Results for crystals of space group R-3m: density, formation energy and density of states near the Fermi level

Here we summarize PBEsol calculations in the unnamed code of the density, formation energy and density of states near the Fermi level for 10 crystals of space group R-3m.

| crystal | density (g/cm³) | formation energy (eV/atom) | DOS within 0.2 eV of the Fermi level (states/eV per atom) |
|---|---|---|---|
| SnSb2Te2S2 | 6.18 | −0.1308 | 0.1 |
| Nb2V3Mo | 7.89 | −0.0777 | 0.8 |
| ZnHgSe2 | 8.57 | −0.2432 | 0.4 |
| ZrW3C4 | 13.34 | −0.1368 | 0.4 |
| W3Mo4 | 13.97 | 0.3973 | 0.8 |
| Ta3C2 | 15.02 | −0.6894 | 0.3 |
| NiW | 15.12 | 0.2288 | 1.1 |
| RuW | 16.20 | 0.1528 | 0.9 |
| W3N2 | 17.20 | −0.0516 | 0.5 |
| Ta4W3 | 17.56 | 0.3250 | 0.9 |

The formation energy is highest for W3Mo4, with 0.3973 eV/atom, and lowest for Ta3C2, with −0.6894 eV/atom. Crystals with a higher formation energy mostly have a higher density of states near the Fermi level as well, though the trend is not strict. One exception is SnSb2Te2S2, with a formation energy of −0.1308 eV/atom and a density of states near the Fermi level of 0.1 states/eV per atom, compared with ZnHgSe2, with a formation energy of −0.2432 eV/atom and a density of states near the Fermi level of 0.4 states/eV per atom. Its formation energy is higher, but its density of states near the Fermi level is lower. Crystals that contain tungsten, 6 in this table, average 0.1526 eV/atom in formation energy, while the others average −0.2853 eV/atom.